## Band gaps computed for crystals that contain platinum

For 18 crystals that contain platinum, the band gaps were calculated at the GLLB-SC level using GPAW 26.7.0. The results are collected in the following table. Structural relaxation was carried out separately, with PBEsol, prior to these calculations. The mean atomic mass is not a result of the calculations. It follows directly from the chemical formula.

```
crystal         structure  band gap (eV)  mean atomic mass (u)
Ti4PdPt3Ge4         P-43m          1.239                  97.8
PtGeF6               R-3m          2.871                  47.7
ZnPtF6               R-3m          4.342                  46.8
Pt4TeS7               R3m          1.296                  94.4
PdPtBr4                Pc          1.930                 103.5
PtS              P4_2/mmc          1.269                 113.6
K2PtI6             P4/mnc          1.304                 115.0
HgPtF6               R-3m          3.689                  63.7
PtI2               P2_1/c          1.686                 149.6
ZrPtSi       half-Heusler          1.775                 104.8
Cs2PtCl6            Fm-3m          3.590                  74.8
PtH4               I4_1md          3.254                  39.8
PtPbF6               R-3m          3.243                  64.5
Na2PtH6             Fm-3m          5.966                  27.5
Li8PtO6               R-3          3.748                  23.1
HfPtSi       half-Heusler          1.663                 133.9
CdPtF6               R-3m          4.248                  52.7
CdPtF6                R-3          3.944                  52.7
```

The band gap is largest for Na2PtH6 and smallest for Ti4PdPt3Ge4, at 5.966 eV and 1.239 eV respectively. The mean atomic mass and the band gap tend to run in opposite directions: where the mean atomic mass is higher, the band gap is usually smaller. Compare PtI2 and Ti4PdPt3Ge4: the mean atomic mass is 149.6 u for PtI2 and 97.8 u for Ti4PdPt3Ge4, so PtI2 has the higher mean atomic mass. Its band gap, however, is larger: 1.686 eV against 1.239 eV.